I calculated the bulk modulus, Debye temperature and volume per atom of 12 crystals of space group Fmm2 with PET-OMat-S in UPET 0.3.1 and list the results in the table below.

```
crystal        bulk modulus (GPa)  elastic Debye temperature (K)  volume per atom (Å³)
TiTa3Si2                   194.05                            402                 16.01
FeCo3B2                    250.76                            620                  8.76
In2B2SbP3                   72.12                            254                 19.90
MgZnCd2Se2S2                51.80                            240                 25.58
Al6Ag2As3PTe4               53.55                            243                 26.86
PtRh7                      252.59                            337                 14.31
Na3SbSe2S2                  16.83                            182                 25.83
ZrTa3Si2                   182.28                            395                 16.90
HfTiTaAl9                  114.02                            508                 16.35
Sr3Ca5In2Bi2                25.31                            171                 36.87
HfTa3Si2                   187.11                            370                 16.71
Cr2WMoN4                   333.58                            606                  9.25
```

In terms of Debye temperature, FeCo3B2 (620 K) and Sr3Ca5In2Bi2 (171 K) mark the two ends of the set. I observe a tendency for the Debye temperature to decrease as the volume per atom increases, with some exceptions. An exception is found for ZrTa3Si2 and PtRh7: the volume per atom of ZrTa3Si2 is larger (16.90 Å³ against 14.31 Å³), yet its Debye temperature is higher (395 K against 337 K).